Using Quantum ESPRESSO 7.5 at the PBEsol level, we calculated the minimum direct gap and ionisation energy of 12 films that contain magnesium. The table summarizes the results.

| crystal | crystal structure | film | minimum direct gap (eV) | ionisation energy (eV) |
|---|---|---|---|---|
| CaMgC2N4(010) | C2/m | 6.9 Å | 3.4 | 5.016 |
| MgZnSe2(11-20) | R3m | 8.2 Å | 2.3 | 5.977 |
| Mg2ZnO3(001) | C2/m | 17.0 Å | 2.5 | 5.604 |
| Mg3ZnS4(11-20) | R-3m | 3.6 Å | 3.1 | 6.340 |
| CaMgS2(11-20) | R-3m | 5.7 Å | 1.5 | 4.309 |
| MgSiN2(11-20) | R-3m | 5.7 Å | 2.2 | 4.684 |
| Mg2Ge3O8(100) | – | 10 Å, Mg at the surface | 3.5 | 5.536 |
| Sr2MgB2S6(100) | C2/m | 14.5 Å | 1.5 | 4.453 |
| Mg2SnO4(010) | Pbam | 4.9 Å | 3.2 | 6.237 |
| MgCd2C3N6(010) | C2/m | 15.5 Å | 2.4 | 4.958 |
| MgZn3S4(100) | Pmn2_1 | 5.7 Å | 2.9 | 6.170 |
| Mg5Zn3Hg2O10(11-20) | – | 8 Å, Hg at the surface | 1.9 | 4.995 |

- The highest ionisation energy belongs to Mg3ZnS4(11-20) (6.340 eV), the lowest to CaMgS2(11-20) (4.309 eV).
- A higher ionisation energy mostly goes with a larger minimum direct gap.
- The trend does not hold for MgZnSe2(11-20) and CaMgC2N4(010). Although the ionisation energy of MgZnSe2(11-20) is higher (5.977 eV versus 5.016 eV), its minimum direct gap, 2.3 eV, is smaller than that of CaMgC2N4(010), 3.4 eV.
- A further exception is Mg3ZnS4(11-20): its ionisation energy is higher than that of Mg2Ge3O8(100) (6.340 eV against 5.536 eV), yet its minimum direct gap is smaller (3.1 eV against 3.5 eV).
- A nearly equal ionisation energy does not imply a similar minimum direct gap: CaMgC2N4(010) and Mg5Zn3Hg2O10(11-20) show 5.016 eV and 4.995 eV, but 3.4 eV and 1.9 eV.